Density of states near the Fermi level, volume per atom and density of crystals that contain aluminium

Below are the density of states near the Fermi level, volume per atom and density of 7 crystals that contain aluminium. They come from TM calculations in VASP. Mean atomic masses are taken from the formula alone.

| crystal | DOS within 0.2 eV of the Fermi level (states/eV per atom) | volume per atom (Å³) | density (g/cm³) | mean atomic mass (u) |
|---|---|---|---|---|
| AlOs3 (Fm-3m) | 1.02 | 13.95 | 17.8 | 149.42 |
| AlRu (CsCl type) | 0.79 | 13.21 | 8.0 | 64.03 |
| LuAl2InO6 (P4/mmm) | 0.09 | 9.85 | 7.4 | 43.97 |
| MnAlNi2 (Heusler) | 0.68 | 11.70 | 7.1 | 49.83 |
| Ti4Al3 (P6/mmm) | 0.56 | 16.04 | 4.0 | 38.92 |
| Al3AsN2 (I-4m2) | 0.07 | 13.57 | 3.8 | 30.65 |
| ScAl2 (P6/mmm) | 0.38 | 17.96 | 3.0 | 32.97 |

The density ranges from 3.0 g/cm³ for ScAl2 to 17.8 g/cm³ for AlOs3. In most cases, a higher density goes with a higher mean atomic mass. LuAl2InO6 and MnAlNi2 go against this trend. The density of LuAl2InO6 is higher (7.4 g/cm³ against 7.1 g/cm³). Yet its mean atomic mass is lower: 43.97 u against 49.83 u. The volume per atom of MnAlNi2 is 11.70 Å³, compared with 9.85 Å³ for LuAl2InO6. This outweighs the heavier atoms of MnAlNi2, so MnAlNi2 is the less dense of the two.